## Density of states near the Fermi level, density and formation energy of crystals of two elements

For 9 crystals of two elements, the density of states near the Fermi level, density and formation energy were calculated with LDA using VASP, and the results are given below.

| crystal | structure | DOS within 0.2 eV of the Fermi level (states/eV per atom) | density (g/cm³) | formation energy (eV/atom) |
|---|---|---|---|---|
| Si3C | P3m1 | 0.25 | 2.795 | 0.286 |
| NiRu2 | CdI2 type | 1.36 | 11.739 | 0.155 |
| VZn3 | Cu3Au type | 0.46 | 7.960 | -0.077 |
| W2Mo | Cmme | 0.54 | 16.679 | -0.001 |
| Al5Tl2 | C2/m | 0.38 | 6.388 | 0.123 |
| OsB2 | P6_3/mmc | 0.33 | 13.186 | -0.215 |
| Hf2Ta3 | C2/m | 1.32 | 16.114 | 0.088 |
| BiSb | wurtzite | 0.35 | 7.002 | 0.179 |
| SiC | WC type | 0.28 | 3.758 | 1.007 |

At the upper end of the range of density lies W2Mo with 16.679 g/cm³. At the lower end lies Si3C with 2.795 g/cm³. A tendency is seen for the formation energy to be lower where the density is higher. Against this tendency, the formation energy of W2Mo (-0.001 eV/atom) is higher than that of OsB2 (-0.215 eV/atom), even though the density of W2Mo (16.679 g/cm³) is higher than that of OsB2 (13.186 g/cm³).